**Band gap and effective hole mass of crystals that contain zinc: calculated values**

For 7 crystals that contain zinc, I calculated the band gap and effective hole mass with r2SCAN in VASP 6.6.1. The results are in the table below. The mean atomic mass follows from the formula alone and was not calculated.

| crystal | structure | band gap (eV) | hole mass (mₑ) | mean atomic mass (u) |
|---|---|---|---|---|
| ZnSiN2 | P3m1 | 1.18 | 0.74 | 30.37 |
| Zn2BeS3 | Imm2 | 3.52 | 0.48 | 39.33 |
| CaZnHgS3 | P3m1 | 1.16 | 0.54 | 67.04 |
| Zn5Te2Se3 | Imm2 | 1.33 | 0.40 | 81.90 |
| ZnHgS2 | R3m | 0.78 | 0.26 | 82.52 |
| ZnCd3Te2Se2 | Cm | 0.95 | 0.22 | 101.97 |
| Zn5HgTe6 | P3m1 | 0.92 | 0.26 | 107.76 |

Of the crystals in the table, ZnSiN2 has the largest effective hole mass, at 0.74 mₑ, and ZnCd3Te2Se2 has the smallest effective hole mass, at 0.22 mₑ. The mean atomic mass and the effective hole mass tend to move in opposite directions: crystals with a higher mean atomic mass mostly show a smaller effective hole mass. For CaZnHgS3 and Zn2BeS3 the tendency is reversed. The mean atomic mass is 67.04 u for CaZnHgS3 and 39.33 u for Zn2BeS3, while the effective hole mass is 0.54 mₑ and 0.48 mₑ, so that the effective hole mass of CaZnHgS3 is larger despite its higher mean atomic mass.